Results for point defects in crystals that contain zinc: change in volume per atom and distance to the site's neighbours

The table below lists the change in volume per atom and distance to the site's neighbours of 9 point defects in crystals that contain zinc, calculated with PET-OMat-S+D3(BJ) in UPET.

```
crystal   crystal structure                                           defect  change in volume (%)  mean distance to neighbours (Å)
ZnCd3S4                P3m1  25% P, −2.4% biaxial strain in the (0001) plane                  1.38                            2.482
Zn6SeS5                P3m1                       In-doped, cell of 36 atoms                  1.61                            2.526
CaZn2As2              P-3m1                       Al-doped, cell of 30 atoms                  0.28                            2.486
ZnCoO3                  R-3                       Mg-doped, cell of 40 atoms                 -0.15                            2.013
Zn3Se2S              P6_3mc                                          8.33% I                  1.89                            2.794
ZnSiO3                  R-3                                         7.14% Sn                  2.11                            2.043
ZnCdO2                 P3m1                        S-doped, cell of 36 atoms                  2.53                            2.370
ZnTe               wurtzite   25% Ga, +1% biaxial strain in the (0001) plane                 -0.25                            2.669
Mg4ZnO5                R-3m                       Cd-doped, cell of 40 atoms                  2.37                            2.243
```

Within this set, knowing the change in volume per atom of a crystal says little about its distance to the site's neighbours. The change in volume per atom ranges from -0.25 % for ZnTe with 25% Ga to 2.53 % for S-doped ZnCdO2.